Films with (11-20) faces: density of states near the Fermi level and mean nearest-neighbour distance

The following 9 films with (11-20) faces were calculated with PBEsol in the unnamed code, and the table gives their density of states near the Fermi level and mean nearest-neighbour distance.

```json
[
  {"crystal": "Al6NiCuPt2(11-20)", "crystal structure": "P3m1", "film": "8.3 Å", "DOS within 0.2 eV of the Fermi level (states/eV per atom)": 0.35, "mean nearest-neighbour distance (Å)": 2.4568},
  {"crystal": "Fe2Pd3Te5(11-20)", "crystal structure": "–", "film": "10 Å, Fe at the surface", "DOS within 0.2 eV of the Fermi level (states/eV per atom)": 0.77, "mean nearest-neighbour distance (Å)": 2.5908},
  {"crystal": "VMoN2(11-20)", "crystal structure": "P-6m2", "film": "5.6 Å", "DOS within 0.2 eV of the Fermi level (states/eV per atom)": 0.68, "mean nearest-neighbour distance (Å)": 1.9871},
  {"crystal": "ZnBe6Ni(11-20)", "crystal structure": "R-3m", "film": "7.3 Å", "DOS within 0.2 eV of the Fermi level (states/eV per atom)": 0.27, "mean nearest-neighbour distance (Å)": 2.1888},
  {"crystal": "PdTe(11-20)", "crystal structure": "NiAs type", "film": "8.3 Å", "DOS within 0.2 eV of the Fermi level (states/eV per atom)": 0.50, "mean nearest-neighbour distance (Å)": 2.6765},
  {"crystal": "TaGe2(11-20)", "crystal structure": "P6_222", "film": "6.6 Å", "DOS within 0.2 eV of the Fermi level (states/eV per atom)": 0.50, "mean nearest-neighbour distance (Å)": 2.6113},
  {"crystal": "Si2Ge3C(11-20)", "crystal structure": "P3m1", "film": "5.6 Å", "DOS within 0.2 eV of the Fermi level (states/eV per atom)": 0.24, "mean nearest-neighbour distance (Å)": 2.1497},
  {"crystal": "ZrTiC2(11-20)", "crystal structure": "R-3m", "film": "8.0 Å", "DOS within 0.2 eV of the Fermi level (states/eV per atom)": 0.42, "mean nearest-neighbour distance (Å)": 2.1388},
  {"crystal": "HfTiNbN3(11-20)", "crystal structure": "P3m1", "film": "4.6 Å", "DOS within 0.2 eV of the Fermi level (states/eV per atom)": 0.60, "mean nearest-neighbour distance (Å)": 2.0918}
]
```

The density of states near the Fermi level and the mean nearest-neighbour distance show no consistent trend with respect to each other here. Of the crystals listed, PdTe(11-20) has the largest mean nearest-neighbour distance, at 2.6765 Å, and VMoN2(11-20) the smallest, at 1.9871 Å.